This table gives calculated values of the density of states near the Fermi level and maximum atomic spin moment for 7 crystals that contain vanadium. All calculations were carried out with r2SCAN+rVV10 in VASP 6.6.1. Before these calculations, all structures were relaxed using r2SCAN.

\begin{tabular}{lrr}
\hline
crystal & DOS within 0.2 eV of the Fermi level (states/eV per atom) & max. spin moment of an atom (μB) \\
\hline
Sr2VO4 (I4/mmm) & 0.28 & 0.996 \\
VO2 (rutile) & 0.46 & 1.117 \\
VO2 (P4\_2/mnm) & 0.46 & 1.117 \\
V2IrRuO6 (R3) & 0.50 & 1.710 \\
TaVO4 (Cmmm) & 0.33 & 1.823 \\
Cs2NaVCl6 (Fm-3m) & 0.77 & 1.920 \\
VAg3 (Cu3Au type) & 0.50 & 2.786 \\
\hline
\end{tabular}

As the maximum atomic spin moment becomes larger, the density of states near the Fermi level mostly becomes higher too, with some exceptions. TaVO4 and VO2 (rutile) go against this tendency. The maximum atomic spin moment is larger for TaVO4 (1.823 μB) than for VO2 (rutile) (1.117 μB), whereas the density of states near the Fermi level of TaVO4, 0.33 states/eV per atom, is lower than that of VO2 (rutile), 0.46 states/eV per atom. At the top of the range for density of states near the Fermi level is Cs2NaVCl6, with 0.77 states/eV per atom. At the bottom is Sr2VO4, with 0.28 states/eV per atom.